### Calculated Debye temperature, bulk modulus and mean nearest-neighbour distance for crystals that contain selenium

SIESTA was used to calculate Debye temperature, bulk modulus and mean nearest-neighbour distance at the PBE+D3 level for 9 crystals that contain selenium, and the table reports the values obtained.

| crystal | elastic Debye temperature (K) | bulk modulus (GPa) | mean nearest-neighbour distance (Å) |
|---|---|---|---|
| ZnCu2GeSe4 (I-42m) | 244.78 | 69 | 2.4138 |
| ZnCdSeS (P3m1) | 226.32 | 66 | 2.4446 |
| Zn3CdSe4 (P3m1) | 225.23 | 63 | 2.4933 |
| Zn4TeSe3 (P-43m) | 241.09 | 61 | 2.4847 |
| Zn2TeSe (P3m1) | 221.03 | 50 | 2.5304 |
| Cd4TeSe3 (P-43m) | 140.14 | 49 | 2.6681 |
| Na2Ag2TeSe (P4mm) | 202.42 | 38 | 2.9090 |
| Li2Ag2TeSe (P4mm) | 178.97 | 37 | 2.7443 |
| K2Ag2TeSe (P4mm) | 162.87 | 25 | 3.0523 |

- The largest value of Debye temperature is found for ZnCu2GeSe4, the smallest for Cd4TeSe3. The two values are 244.78 K and 140.14 K.
- Debye temperature and mean nearest-neighbour distance tend to move in opposite directions in this table.
- The tendency does not hold for Na2Ag2TeSe compared with Cd4TeSe3. Although the Debye temperature of Na2Ag2TeSe is higher (202.42 K against 140.14 K), its mean nearest-neighbour distance, 2.9090 Å, is larger than the 2.6681 Å of Cd4TeSe3.
- For Li2Ag2TeSe 178.97 K, Na2Ag2TeSe 202.42 K, K2Ag2TeSe 162.87 K, which differ only in one element from successive periods of the same group, the Debye temperature follows no single trend.